# Crystals that contain titanium: transverse speed of sound, formation energy and minimum optical phonon frequency

Below are calculated values of the transverse speed of sound, formation energy and minimum optical phonon frequency for 9 crystals that contain titanium. The method throughout was MACE-MPA-0, run in MACE 0.3.16.

<table>
<tr><th>crystal</th><th>structure</th><th>transverse speed of sound (km/s)</th><th>formation energy (eV/atom)</th><th>min. optical phonon at Γ (cm⁻¹)</th></tr>
<tr><td>Ti2TaAlW4</td><td>P4/mmm</td><td>1.825</td><td>0.0599</td><td>45.61</td></tr>
<tr><td>TiAl3Ir2</td><td>P-3m1</td><td>2.516</td><td>-0.4907</td><td>44.44</td></tr>
<tr><td>ZrTi2NbSi8</td><td>Pmm2</td><td>4.593</td><td>-0.5500</td><td>80.59</td></tr>
<tr><td>ZrTi2NbSi4</td><td>Pm</td><td>4.215</td><td>-0.7533</td><td>128.08</td></tr>
<tr><td>TiAlCN</td><td>R3m</td><td>5.075</td><td>-0.8293</td><td>136.56</td></tr>
<tr><td>ZrTiNbN3</td><td>Imm2</td><td>3.612</td><td>-1.4679</td><td>61.05</td></tr>
<tr><td>ZrTi5N6</td><td>C2/m</td><td>5.007</td><td>-1.7350</td><td>143.55</td></tr>
<tr><td>Ba2TiPbO6</td><td>P4mm</td><td>2.953</td><td>-2.5257</td><td>63.10</td></tr>
<tr><td>TiNbO4</td><td>P-42_1m</td><td>3.875</td><td>-2.8842</td><td>89.54</td></tr>
</table>

- Minimum optical phonon frequency runs from 44.44 cm⁻¹ for TiAl3Ir2 up to 143.55 cm⁻¹ for ZrTi5N6.
- There is a general tendency in the table for a higher transverse speed of sound to go with a higher minimum optical phonon frequency, although it does not hold for every pair.
- It does not hold for TiAl3Ir2 against Ti2TaAlW4: transverse speed of sound 2.516 km/s against 1.825 km/s, but minimum optical phonon frequency 44.44 cm⁻¹ against 45.61 cm⁻¹, so the minimum optical phonon frequency of TiAl3Ir2 is lower.